Using VASP with PBEsol, I obtained change in volume per atom and distance to the site's neighbours for 8 point defects in crystals that contain iridium. These are listed in the table.

```
crystal     crystal structure                      defect  change in volume (%)  mean distance to neighbours (Å)
Co3IrSi3Ge                 R3  Au-doped, cell of 32 atoms                  1.11                            2.651
LiIr3                    Imm2                     3.7% Pd                  0.03                            2.675
YIr2              cubic Laves                    12.5% Zr                 -0.73                            3.105
Ga3Ir                P4_2/mnm                      25% Mn                 -2.11                            2.397
Ir2Se3                   Pbcn                    12.5% Co                 -1.59                            2.413
Ti3Ir                   Pm-3n                    4.17% Hf                  0.98                            2.921
AlIr                CsCl type  Sn-doped, cell of 32 atoms                  1.95                            2.655
Ir                        fcc                    12.5% Co                 -2.88                            2.684
```

The largest change in volume per atom in the table belongs to Sn-doped AlIr (1.95 %), the smallest to Ir with 12.5% Co (-2.88 %). In this table, knowing the distance to the site's neighbours of a crystal tells me little about its change in volume per atom. I obtain almost equal distances to the site's neighbours for LiIr3 with 3.7% Pd and Ir with 12.5% Co, 2.675 Å and 2.684 Å, yet a change in volume per atom of 0.03 % for LiIr3 with 3.7% Pd and -2.88 % for Ir with 12.5% Co.